**Crystals of space group R3 that contain antimony: volume per atom, density and band gap**

Here are the volume per atom, density and band gap of 12 crystals of space group R3 that contain antimony, as obtained from PBEsol calculations with the unnamed code. The mean atomic mass is not a calculated result. It follows directly from the chemical formula.

\begin{tabular}{lrrrr}
\hline
crystal & volume per atom (Å³) & density (g/cm³) & band gap (eV) & mean atomic mass (u) \\
\hline
SrSnSb & 34.46 & 5.3 & 0.000 & 109 \\
SrGeSb & 30.12 & 5.2 & 0.000 & 94 \\
SrGaSb & 29.86 & 5.2 & 0.000 & 93 \\
AlGa4InSb6 & 29.58 & 5.4 & 0.000 & 96 \\
SrSiSb & 29.08 & 4.5 & 0.000 & 79 \\
PbSb2O6 & 14.73 & 6.8 & 0.986 & 61 \\
KNaSb2O6 & 14.55 & 4.6 & 2.770 & 40 \\
GeSb2O6 & 13.48 & 5.6 & 1.348 & 46 \\
FeRuSb2O6 & 12.19 & 6.8 & 0.000 & 50 \\
Li2BiSbO6 & 11.92 & 6.1 & 1.788 & 44 \\
ScAl2SbO6 & 10.29 & 5.1 & 2.674 & 32 \\
Li7SbO6 & 9.23 & 3.4 & 3.754 & 19 \\
\hline
\end{tabular}

There is a tendency for the mean atomic mass to be higher where the volume per atom is larger. The trend breaks for KNaSb2O6 and FeRuSb2O6. Although KNaSb2O6 has the larger volume per atom of the two (14.55 Å³ and 12.19 Å³), its mean atomic mass is lower, at 40 u against 50 u. Averaged over the 7 entries that contain oxygen, the volume per atom is 12.34 Å³. The remaining crystals average 30.62 Å³. For SrSiSb 29.08 Å³, SrGeSb 30.12 Å³, SrSnSb 34.46 Å³, where only one element moves down the group, the volume per atom goes up each time. Of all entries, SrSnSb has the largest volume per atom (34.46 Å³), while the volume per atom of Li7SbO6 is smallest (9.23 Å³). PBEsol band gaps are usually smaller than measured values. Not all of these crystals are necessarily possible to make, and calculations like these cannot decide that. Some exist only on paper.